**Table of volume per atom and band gap on the k-point mesh for crystals of four elements**

Here we look at 9 crystals of four elements. Their volume per atom and band gap on the k-point mesh were calculated with PBE+U in VASP 6.6.1 and are given in the table. A gap below 0.1 eV counts as zero.

```
crystal,structure,volume per atom (Å³),gap on the k-point mesh (eV)
Rb2VB2O6,R-3m,13.4,1.36
CdFeNiO4,Cmcm,12.9,0.92
Cs2V2Al2O7,Cm,19.9,2.11
Tb2VFeO6,P2_1/c,11.7,1.45
RbGdSiSe4,P2_12_12_1,30.8,2.14
SrCo3Sn4O12,Im-3,12.1,0.91
Ca2FeGe2O7,P-42_1m,14.5,1.66
LiVCuO4,Imma,10.8,0.40
Na2Nb2MnO7,Cmcm,12.9,1.75
```

On the whole, the band gap on the k-point mesh goes up with the volume per atom: where the volume per atom is larger, the band gap on the k-point mesh tends to be larger too. The tendency does not hold everywhere. Compare CdFeNiO4 and Tb2VFeO6: the volume per atom is 12.9 Å³ for CdFeNiO4 and 11.7 Å³ for Tb2VFeO6, while the band gap on the k-point mesh is 0.92 eV for CdFeNiO4 and 1.45 eV for Tb2VFeO6, so the band gap on the k-point mesh of CdFeNiO4 is smaller. The largest band gap on the k-point mesh belongs to RbGdSiSe4 (2.14 eV). The smallest band gap on the k-point mesh belongs to LiVCuO4 (0.40 eV).